The table lists density and mean nearest-neighbour distance for 11 crystals that contain iron. All values were calculated with PET-OMat-S in UPET 0.3.1.

```
crystal    structure  density (g/cm³)  mean nearest-neighbour distance (Å)
FeCu3         P4/mmm             8.64                                2.534
Fe2Pd      CdI2 type             9.06                                2.601
MnFeNiPd        Pmm2             8.76                                2.571
Fe6AsP2          P-6             7.61                                2.267
Li2FeCoO4       R-3m             4.76                                1.995
FeCoNi4B6         Cm             7.21                                1.950
AlFe3B         Pm-3m             6.19                                2.060
Fe6SiGeSn        P-6             7.72                                2.406
FeSnAs        Pmn2_1             7.52                                2.420
HfTaFe4       P6_3mc            11.96                                2.548
FeCuS2O8        C2/m             3.60                                1.571
```

The mean nearest-neighbour distance and the density tend to rise together in this table. The tendency fails for Fe2Pd and HfTaFe4. The mean nearest-neighbour distance is 2.601 Å for Fe2Pd and 2.548 Å for HfTaFe4. The density is 9.06 g/cm³ for Fe2Pd and 11.96 g/cm³ for HfTaFe4, so that of Fe2Pd is lower. At 11.96 g/cm³, HfTaFe4 has the highest density in the table. At the other end stands FeCuS2O8, with 3.60 g/cm³.

Calculations of this kind do not show whether all of these crystals can be made. Some of them exist only on paper.